Volume per atom, density of states near the Fermi level, minimum optical phonon frequency and maximum zone-centre phonon frequency without LO shift calculated for crystals of space group Pmmm

The table below lists the volume per atom, density of states near the Fermi level, minimum optical phonon frequency and maximum zone-centre phonon frequency without LO shift of 11 crystals of space group Pmmm. All values were calculated with PBE in CP2K.

| crystal | volume per atom (Å³) | DOS within 0.2 eV of the Fermi level (states/eV per atom) | min. optical phonon at Γ (cm⁻¹) | max. phonon at Γ, no LO shift (cm⁻¹) |
|---|---|---|---|---|
| TiAlCoMo | 14.11 | 1.108 | 117 | 388 |
| TaCoRhRu | 13.93 | 0.932 | 127 | 225 |
| HfVSi2 | 15.29 | 0.712 | −78 | 383 |
| Ti3NbSi2Ge2 | 15.82 | 0.616 | 56 | 358 |
| Ti2SiGe | 15.49 | 0.601 | 77 | 354 |
| TiTaSi2 | 15.21 | 0.552 | −53 | 391 |
| ZrTiSiGe | 17.35 | 0.531 | 33 | 354 |
| BaCaGa4 | 27.11 | 0.480 | 22 | 219 |
| BaSrGa4 | 28.42 | 0.477 | −61 | 203 |
| TaW2Mo | 16.37 | 0.398 | 139 | 248 |
| AlCuIr | 16.61 | 0.370 | 86 | 396 |

Of all crystals in the table, TiAlCoMo has the highest density of states near the Fermi level, 1.108 states/eV per atom, while AlCuIr has the lowest density of states near the Fermi level, 0.370 states/eV per atom. A higher density of states near the Fermi level mostly goes with a smaller volume per atom in this table, but not in every case. An exception to this tendency is formed by Ti3NbSi2Ge2 and TiTaSi2. The density of states near the Fermi level of Ti3NbSi2Ge2 is higher (0.616 states/eV per atom against 0.552 states/eV per atom), yet its volume per atom (15.82 Å³) is larger than that of TiTaSi2 (15.21 Å³). Another exception is seen when ZrTiSiGe is compared with TaW2Mo. Although the density of states near the Fermi level of ZrTiSiGe is higher (0.531 states/eV per atom versus 0.398 states/eV per atom), the volume per atom of ZrTiSiGe is larger, with 17.35 Å³ against 16.37 Å³. Measured volumes are usually slightly smaller than those from PBE, which means that the calculated densities are slightly too low. Some frequencies in the table are printed with a minus sign. These are imaginary frequencies, and their presence shows that the structure cannot be stable in this form.